## Calculated change in volume per atom and maximum gap near the Fermi level for point defects in crystals that contain nitrogen

We calculated the change in volume per atom and maximum gap near the Fermi level of 12 point defects in crystals that contain nitrogen with PBEsol in VASP, and the table collects the results.

```json
[
  {"crystal": "GaAlN2", "crystal structure": "P3m1", "defect": "5.56% O, +0.5% biaxial strain in the (0001) plane", "change in volume (%)": 0.6, "max. gap near the Fermi level (eV)": 2.5},
  {"crystal": "Sc4InN5", "crystal structure": "R-3m", "defect": "C-doped, cell of 30 atoms", "change in volume (%)": 0.7, "max. gap near the Fermi level (eV)": 0.3},
  {"crystal": "InAlN2", "crystal structure": "P3m1", "defect": "Sn-doped, +1.6% biaxial strain in the (0001) plane, cell of 36 atoms", "change in volume (%)": 1.3, "max. gap near the Fermi level (eV)": 0.7},
  {"crystal": "SiGe2Sn3N8", "crystal structure": "C2/m", "defect": "In-doped, cell of 28 atoms", "change in volume (%)": 0.3, "max. gap near the Fermi level (eV)": 0.7},
  {"crystal": "AlN", "crystal structure": "zinc blende", "defect": "12.5% Ge", "change in volume (%)": 1.2, "max. gap near the Fermi level (eV)": 3.1},
  {"crystal": "Al6P5N", "crystal structure": "P31m", "defect": "C-doped, cell of 36 atoms", "change in volume (%)": -3.1, "max. gap near the Fermi level (eV)": 1.4},
  {"crystal": "Sc2Ga2InN5", "crystal structure": "R3m", "defect": "Sn-doped, cell of 40 atoms", "change in volume (%)": 1.5, "max. gap near the Fermi level (eV)": 1.5},
  {"crystal": "GaN", "crystal structure": "Cmc2_1", "defect": "25% C, −1.5% biaxial strain in the (11-20) plane", "change in volume (%)": 0.8, "max. gap near the Fermi level (eV)": 1.8},
  {"crystal": "Sc2InN3", "crystal structure": "Immm", "defect": "O-doped, +2.4% biaxial strain in the (001) plane, cell of 30 atoms", "change in volume (%)": 0.2, "max. gap near the Fermi level (eV)": 1.2},
  {"crystal": "ScInN2", "crystal structure": "P3m1", "defect": "Ti-doped, cell of 36 atoms", "change in volume (%)": -1.3, "max. gap near the Fermi level (eV)": 0.9},
  {"crystal": "ScAlN2", "crystal structure": "R-3m", "defect": "Sn-doped, cell of 28 atoms", "change in volume (%)": 2.7, "max. gap near the Fermi level (eV)": 0.9},
  {"crystal": "Sc2AlIn3N6", "crystal structure": "Pm", "defect": "Si-doped, cell of 24 atoms", "change in volume (%)": -0.3, "max. gap near the Fermi level (eV)": 1.8}
]
```

The change in volume per atom and the maximum gap near the Fermi level vary here without a clear connection. The maximum gap near the Fermi level ranges from 0.3 eV for C-doped Sc4InN5 to 3.1 eV for AlN with 12.5% Ge. Averaged over the 3 crystals that contain gallium, the maximum gap near the Fermi level is 1.9 eV. For the remaining crystals the mean is 1.2 eV.